### Maximum atomic spin moment and gap between filled and empty levels computed for point defects in crystals that contain magnesium

Listed below are the maximum atomic spin moment and gap between filled and empty levels of 8 point defects in crystals that contain magnesium, as calculated using PBE0@PBE and the GPAW 26.7.0 code. The crystal structures had previously been relaxed with r2SCAN.

```
crystal   crystal structure                               defect  max. spin moment of an atom (μB)  gap between filled and empty levels (eV)
NaMgBO3                C2/c                               25% Ge                               0.1                                      2.34
Mg2Zr3O8             P6_3mc  Mg-on-Zr antisite, cell of 26 atoms                               0.4                                      2.92
MgF2                 rutile          F vacancy, cell of 23 atoms                               0.0                                      2.31
Mg2SiO4               P-3m1            F-doped, cell of 42 atoms                               0.3                                      2.75
SrMg2N2                P4mm     N interstitial, cell of 31 atoms                               0.1                                      1.95
MgZnSe2                P3m1           In-doped, cell of 36 atoms                               0.1                                      0.43
MgZnO2                   Pm            N-doped, cell of 32 atoms                               0.2                                      2.74
Mg7ZnO8                Cmmm                             7.14% Au                               0.5                                      2.77
```

The data suggest that the maximum atomic spin moment is generally larger in crystals whose gap between filled and empty levels is larger. One departure from the trend involves the F vacancy in MgF2 and In-doped MgZnSe2: the F vacancy in MgF2 has the larger gap between filled and empty levels of the two (2.31 eV versus 0.43 eV) but the smaller maximum atomic spin moment (0.0 μB versus 0.1 μB). The gap between filled and empty levels of N-doped MgZnO2 (2.74 eV) is close to that of Mg7ZnO8 with 7.14% Au (2.77 eV), whereas the maximum atomic spin moment is clearly different, 0.2 μB against 0.5 μB. Among the crystals considered, the Mg-on-Zr antisite in Mg2Zr3O8 has the largest gap between filled and empty levels (2.92 eV) and In-doped MgZnSe2 the smallest (0.43 eV).